# Crystals of four elements: mean nearest-neighbour distance and transverse speed of sound

The following table gives calculated mean nearest-neighbour distance and transverse speed of sound for 11 crystals of four elements. The calculations used SevenNet-l3i5 and were carried out with SevenNet 0.13.0.

```
crystal      structure  mean nearest-neighbour distance (Å)  transverse speed of sound (km/s)
AlGa3Pb2O8          P1                                 1.89                               2.3
Hf2SiSnO8         Imm2                                 1.92                               3.5
ScInCu2O4        P-3m1                                 1.93                               2.7
LuAl2GaO6           R3                                 1.93                               3.7
Li2TaNbO6           R3                                 1.95                               3.1
Sr4MgZnN4         Cmmm                                 2.19                               2.7
CoNi3Si3Ge          Pm                                 2.30                               2.6
CoIrSiGe          P2_1                                 2.33                               2.0
Zn3CdSe3S          R3m                                 2.45                               2.0
Zr4Ti4ZnAg3       I4mm                                 2.87                               2.0
K2Mg2SbAs         Imma                                 3.04                               2.0
```

A higher transverse speed of sound goes, for most of the crystals, with a smaller mean nearest-neighbour distance. One case that departs from this is Li2TaNbO6, whose transverse speed of sound of 3.1 km/s exceeds the 2.3 km/s of AlGa3Pb2O8, while its mean nearest-neighbour distance of 1.95 Å is larger than the 1.89 Å of AlGa3Pb2O8. Within the table, the mean nearest-neighbour distance is largest for K2Mg2SbAs, at 3.04 Å, and smallest for AlGa3Pb2O8, at 1.89 Å.